Calculations with SG4 in VASP gave the formation energy and mean nearest-neighbour distance shown here. The table contains 12 crystals that contain germanium. The mean atomic mass was taken from the formula, not from the calculations.

| crystal | structure | formation energy (eV/atom) | mean atomic mass (u) | mean nearest-neighbour distance (Å) |
|---|---|---|---|---|
| BaScGeF | P4/nmm | −1.82 | 68.5 | 2.6864 |
| BaGaGeF | P4/nmm | −1.69 | 74.7 | 2.6211 |
| BaAlGeF | P4/nmm | −1.71 | 64.0 | 2.6106 |
| HfTaV2Ge2 | P4mm | −0.60 | 101.1 | 2.5923 |
| ZrHf3Si3Ge | Pm | −0.95 | 97.9 | 2.5739 |
| ZnCdCu4Ge2Te8 | C2 | −0.10 | 99.9 | 2.5650 |
| TaV2MoGe2 | P4mm | −0.34 | 87.3 | 2.5524 |
| MgGeSbAs | I2_12_12_1 | −0.07 | 73.4 | 2.5415 |
| ZrTa3Si3Ge | Pm | −0.58 | 98.9 | 2.5215 |
| ZrTi3Si3Ge | Pm | −0.89 | 49.0 | 2.5104 |
| CdCu2GeSe4 | I-4 | −0.28 | 78.5 | 2.4156 |
| Cd2GeSnP4 | Aem2 | −0.03 | 67.5 | 2.3868 |

The formation energy mostly falls as the mean nearest-neighbour distance rises. Crystals with a larger mean nearest-neighbour distance usually show a lower formation energy. ZnCdCu4Ge2Te8 and ZrTi3Si3Ge go against this tendency. ZnCdCu4Ge2Te8 has the larger mean nearest-neighbour distance of the two (2.5650 Å against 2.5104 Å). Yet its formation energy is higher (−0.10 eV/atom against −0.89 eV/atom). The formation energy ranges from −1.82 eV/atom for BaScGeF to −0.03 eV/atom for Cd2GeSnP4.